Below are 13 point defects in crystals that contain magnesium. Their change in volume per atom and distance to the site's neighbours were computed at the MACE-MPA-0 level with MACE 0.3.16.

```
crystal     crystal structure                                                            defect  change in volume (%)  mean distance to neighbours (Å)
Mg2ZnO3                  Immm                                                          16.7% As                 27.71                            2.670
MgCdS2                    R3m                                        As-doped, cell of 28 atoms                  1.86                            2.587
Mg2Zn3O5                 Imm2                                                             10% N                  0.69                            1.986
MgZn2CdO4                 R3m                                                             25% P                  8.33                            2.572
MgF2                 P4_2/mnm  S-doped, −1% biaxial strain in the (001) plane, cell of 24 atoms                  4.12                            2.422
MgIn3                  I4/mmm                                        Zn-doped, cell of 36 atoms                 −1.11                            3.213
MgWO4                    P2/c                                        Cu-doped, cell of 24 atoms                 −0.20                            2.122
MgZnCd2S4                P3m1                                        Fe-doped, cell of 32 atoms                 −0.22                            2.392
MgSeO4                   Cmcm                                         S-doped, cell of 36 atoms                 −1.84                            1.493
Mg4CoO5                  R-3m                                                             20% N                 −2.29                            2.095
MgAl                     R-3m                                        Sn-doped, cell of 32 atoms                  1.41                            3.104
Mg2ZnCdTe4               P3m1                                        Sb-doped, cell of 32 atoms                  0.80                            3.036
Mg                        hcp                                                          4.17% Si                 −1.87                            3.111
```

Look at the column for the change in volume per atom. Its largest entry, 27.71 %, is that of Mg2ZnO3 with 16.7% As. Its smallest entry, −2.29 %, is that of Mg4CoO5 with 20% N. Does the distance to the site's neighbours follow the change in volume per atom? For these crystals, no clear pattern emerges. Split the table into two groups. The 5 crystals that contain zinc have a mean change in volume per atom of 7.46 %. The others have a mean of 0.01 %.